For 12 crystals that contain germanium, mean nearest-neighbour distance and refractive index were calculated with r2SCAN+D3(BJ)-ATM using the unnamed plane-wave code. The results are given below.

| crystal | mean nearest-neighbour distance (Å) | long-wavelength refractive index |
|---|---|---|
| GeO2 (Pbcn) | 1.863 | 2.022 |
| GeSnS4 (I4_1/a) | 2.262 | 2.365 |
| GeS2 (P4_2/nmc) | 2.236 | 2.352 |
| Hf3Ge3N8 (Imm2) | 1.960 | 2.788 |
| Zn2SiGeP4 (I-4) | 2.285 | 3.161 |
| Mg2SiGeP4 (I-4) | 2.327 | 2.838 |
| SiGeO4 (P1) | 1.645 | 1.466 |
| GeSn3S8 (I-42m) | 2.338 | 2.380 |
| MgGeO3 (Cmcm) | 1.925 | 1.907 |
| MgGeO3 (R-3) | 1.891 | 1.836 |
| Ti2SiGeO8 (I-4m2) | 1.723 | 2.329 |
| Ge3SnS8 (I-42m) | 2.251 | 2.363 |

GeSn3S8 has the largest mean nearest-neighbour distance, at 2.338 Å. SiGeO4 has the smallest, at 1.645 Å. The data show a tendency for mean nearest-neighbour distance to increase with refractive index: entries with a higher refractive index mostly have a larger mean nearest-neighbour distance.

The tendency does not hold for Hf3Ge3N8 compared with GeSnS4. With refractive index values of 2.788 and 2.365, their mean nearest-neighbour distances are 1.960 Å and 2.262 Å, so the mean nearest-neighbour distance of Hf3Ge3N8 is smaller. Similar refractive index does not imply similar mean nearest-neighbour distance: Ti2SiGeO8 (2.329, 1.723 Å) and Ge3SnS8 (2.363, 2.251 Å) are an example.